# Computed net spin moments per atom for crystals that contain silicon

The table lists the net spin moments per atom of 9 crystals that contain silicon, calculated with PBEsol in GPAW. No calculation is involved in the mean atomic mass. It is fixed by the formula.

| crystal | structure | net moment per atom (μB) | mean atomic mass (u) |
|---|---|---|---|
| Cr6AlSiC4 | P-6m2 | 0.28 | 34.59 |
| Co3SiGe | P3m1 | 0.30 | 55.50 |
| Fe6SiGe2 | P-62m | 1.34 | 56.49 |
| Li2FeSiO4 | I-42m | 0.00 | 20.23 |
| Fe2Co6NiSi3 | I4/mmm | 1.01 | 50.69 |
| MnCoSi | Pnma | 1.06 | 47.32 |
| MnIrSi | Pnma | 1.11 | 91.75 |
| Fe6SiGe2Sn3 | P3m1 | 0.67 | 72.05 |
| MnRhSi | Pnma | 1.10 | 61.98 |

The net spin moment per atom ranges from 0.00 μB for Li2FeSiO4 to 1.34 μB for Fe6SiGe2. The mean atomic mass follows the net spin moment per atom in most cases: a larger net spin moment per atom, a higher mean atomic mass.

Compare Fe6SiGe2 and Fe6SiGe2Sn3: net spin moment per atom 1.34 μB and 0.67 μB, mean atomic mass 56.49 u and 72.05 u. Despite the larger net spin moment per atom, Fe6SiGe2 has the lower mean atomic mass. MnCoSi versus Co3SiGe is a further counterexample: the net spin moment per atom is larger for MnCoSi (1.06 μB against 0.30 μB), whereas the mean atomic mass is lower for MnCoSi (47.32 u against 55.50 u). In the series MnCoSi 1.06 μB, MnRhSi 1.10 μB, MnIrSi 1.11 μB, one element moves down its group, and the net spin moment per atom rises at each step. Averaged over the 3 crystals that contain manganese, the net spin moment per atom is 1.09 μB, against 0.60 μB for the rest. A similar net spin moment per atom does not imply a similar mean atomic mass: MnIrSi has 1.11 μB and 91.75 u, MnRhSi has 1.10 μB and 61.98 u.